# Work function and density of states near the Fermi level for a set of films with (001) faces

Each row of the table below is one of 18 films with (001) faces. The columns give the work function and density of states near the Fermi level, which we calculated with PBEsol in GPAW 26.7.0.

```
crystal	crystal structure	film	work function (eV)	DOS within 0.2 eV of the Fermi level (states/eV per atom)
Co2NiCu2(001)	Immm	12.4 Å	4.359	1.22
CoPd(001)	C2/m	13.1 Å	4.864	1.21
Nb2HBr(001)	–	8 Å, Br at the surface	3.818	1.11
ZrVP(001)	Pnma	3.9 Å	3.919	1.07
Nb(001)	–	10 Å, Nb at the surface	3.670	1.02
NbH(001)	–	8 Å, H at the surface	3.796	0.82
CoPdSi2(001)	P2_1	9.2 Å	4.819	0.57
Al4Cu(001)	I4/m	5.9 Å	4.507	0.57
ZrNbP(001)	Pnma	12.4 Å	4.023	0.54
Ta2NbV2C5(001)	Immm	15.3 Å	4.239	0.54
Cd2Sn(001)	–	7 Å, Cd at the surface	4.255	0.53
Ni3Sn2Sb2(001)	C2/m	15.3 Å	4.475	0.51
SnC(001)	Pnnm	5.3 Å	4.444	0.49
PtGe2(001)	Pnnm	11.7 Å	4.632	0.48
Ag4Au3Sn8(001)	–	10 Å, Ag at the surface	4.292	0.47
MgNiTe4(001)	P2_1/c	10.0 Å	4.564	0.44
ZnAl2(001)	Immm	16.9 Å	4.085	0.37
YSb(001)	–	12 Å, Y at the surface	4.174	0.15
```

The highest density of states near the Fermi level in the table belonged to Co2NiCu2(001), with 1.22 states/eV per atom, and the lowest to YSb(001), with 0.15 states/eV per atom. In this set of crystals, the work function told us little about the density of states near the Fermi level. We saw no clear pattern between them. We compared CoPd(001) and CoPdSi2(001), which had nearly the same work function: 4.864 eV and 4.819 eV. Their density of states near the Fermi level came out clearly different, at 1.21 states/eV per atom and 0.57 states/eV per atom.